# Calculated minimum direct gaps of crystals that contain tin

We calculate the minimum direct gaps of 8 crystals that contain tin with RPBE, using GPAW, and collect the results in the table below. A relaxation with PBE+D3(BJ) provides the crystal structures for these calculations. Unlike the other values, the mean atomic mass follows directly from the formula.

\begin{tabular}{lrrr}
\hline
crystal & structure & mean atomic mass (u) & minimum direct gap (eV) \\
\hline
HfSnS4 & P-3m1 & 70.9 & 1.70 \\
ZrSn2S6 & P-3m1 & 57.9 & 1.53 \\
ZrSnSe3S & P3m1 & 79.8 & 0.94 \\
SnSe2 & CdI2 type & 92.2 & 0.93 \\
PtSn2S6 & P-3m1 & 69.4 & 1.54 \\
SnCl4 & C2/c & 52.1 & 2.29 \\
HfSnSe3S & P3m1 & 94.4 & 1.01 \\
HfSn2S6 & P-3m1 & 67.6 & 1.66 \\
\hline
\end{tabular}

As a rule, where the minimum direct gap is larger, the mean atomic mass is lower. The tendency does not hold for HfSnS4 and ZrSn2S6. With 1.70 eV against 1.53 eV, HfSnS4 has the larger minimum direct gap, yet its mean atomic mass (70.9 u) is higher than that of ZrSn2S6 (57.9 u).